Bulk modulus, volume per atom, shear modulus and Debye temperature of crystals of two elements

We calculate the bulk modulus, volume per atom, shear modulus and Debye temperature of 8 crystals of two elements with PET-OMat-S in UPET and collect the values in the table below.

| crystal | bulk modulus (GPa) | volume per atom (Å³) | shear modulus (GPa) | elastic Debye temperature (K) |
|---|---|---|---|---|
| Co4Ir (C2/m) | 170 | 11.72 | 99.6 | 417.18 |
| ZrNi (CsCl type) | 133 | 16.47 | 18.3 | 206.95 |
| ScS (NiAs type) | 91 | 18.19 | 48.1 | 466.14 |
| FeSe (wurtzite) | 34 | 21.45 | 3.6 | 101.73 |
| Pd2Ir7 (P-31m) | 286 | 14.65 | 145.1 | 368.82 |
| Si7Ge5 (Cm) | 73 | 21.67 | 53.4 | 456.07 |
| CaSi6 (Cmcm) | 71 | 18.69 | 40.9 | 489.88 |
| CuRh (Cm) | 184 | 13.16 | 64.2 | 350.19 |

A higher bulk modulus tends to go with a smaller volume per atom. Pd2Ir7 and Co4Ir go against this tendency: Pd2Ir7 has the higher bulk modulus (286 GPa against 170 GPa), yet its volume per atom is larger (14.65 Å³ against 11.72 Å³). Co4Ir shows the smallest volume per atom, 11.72 Å³, and Si7Ge5 the largest, 21.67 Å³.